For 11 crystals of space group P3m1 that contain carbon, the density and lattice parameter a were calculated with PBE. The calculations were run in VASP 6.6.1, and the results are collected in the table.

```
crystal      density (g/cm³)  a (Å)
Si6Ge3Pb2C5             5.49  3.217
VSnPbC                  7.59  3.511
HfTa3As2C2             12.51  3.206
ScTaInC                 8.63  3.252
NbSnPbC                 8.00  3.412
In2CS                   5.27  3.845
Cr3Mo3CN5               7.57  2.973
Ti8Al2C3N3              4.54  3.041
TaSnPbC                 9.68  3.391
Ta3Nb3C4               11.15  3.144
TaW2Mo3C6              11.80  2.939
```

- The lattice parameter a of In2CS, 3.845 Å, is the largest value in the table. At the other end, 2.939 Å is obtained for TaW2Mo3C6.
- No clear relation between density and lattice parameter a is seen in this table.
- A mean lattice parameter a of 3.438 Å is found for the 3 crystals that contain tin, compared with 3.202 Å for the rest.